Listed below are 7 crystals of space group I4_1md together with their density, band gap and lattice parameter a, as calculated in CP2K at the PBE+D3(BJ) level.

| crystal | density (g/cm³) | band gap (eV) | a (Å) |
|---|---|---|---|
| LuCuSeS | 7.3 | 0.9 | 5.33 |
| LuAgSeS | 7.5 | 0.8 | 5.44 |
| SiGeO4 | 5.2 | 2.6 | 6.14 |
| SnSiO4 | 5.7 | 2.1 | 6.41 |
| GeSnO4 | 6.3 | 0.6 | 6.59 |
| SiPbO4 | 7.5 | 0.4 | 6.60 |
| GePbO4 | 7.9 | 0.0 | 6.76 |

There is a tendency, rather than a strict rule, for a larger lattice parameter a to accompany a smaller band gap. Compare SiGeO4 with LuCuSeS. The lattice parameter a is 6.14 Å for SiGeO4 and 5.33 Å for LuCuSeS, so SiGeO4 has the larger lattice parameter a, but its band gap is larger: 2.6 eV against 0.9 eV. The lattice parameter a ranges from 5.33 Å for LuCuSeS up to 6.76 Å for GePbO4.